**On the maximum gap near the Fermi level and substitution energy of iodine-doped crystals**

We calculated the maximum gap near the Fermi level and substitution energy of 10 iodine-doped crystals with PBEsol in the unnamed code. The table reports the results.

```
crystal,crystal structure,defect,max. gap near the Fermi level (eV),substitution energy (eV)
Ag3SeNO3,R3c,"I-doped, cell of 32 atoms",0.76,2.0
Mg2Zn2HgSe5,I-4m2,"I-doped, cell of 50 atoms",0.78,1.3
BiSbTeSe2,–,"I-doped, sheet, cell of 35 atoms",0.79,-0.1
PtGeSe2S2,–,"I-doped, sheet, cell of 36 atoms",0.95,0.6
Mg2Cd3Se5,I-4m2,"I-doped, cell of 50 atoms",1.19,0.9
Mg2ZnCdSe4,I-42m,"I-doped, cell of 32 atoms",1.51,1.4
Zn5Be2Se3S4,R3m,"I-doped, cell of 42 atoms",1.58,2.4
AuBr,–,"I-doped, sheet, cell of 36 atoms",2.00,0.0
MgSe,wurtzite,"I-doped, cell of 72 atoms",2.45,1.9
Ac2BrClO2,P4mm,"I-doped, cell of 24 atoms",3.95,1.2
```

Of all crystals in the table, I-doped Ac2BrClO2 has the largest maximum gap near the Fermi level, at 3.95 eV. The smallest maximum gap near the Fermi level belongs to I-doped Ag3SeNO3, at 0.76 eV. The maximum gap near the Fermi level and the substitution energy show no clear relation in this table. I-doped Mg2Zn2HgSe5 and I-doped BiSbTeSe2 match closely in maximum gap near the Fermi level, at 0.78 eV and 0.79 eV respectively. Their substitution energies, 1.3 eV and −0.1 eV, do not. The defect energies are for neutral defects. They assume that atoms are exchanged with the pure elements.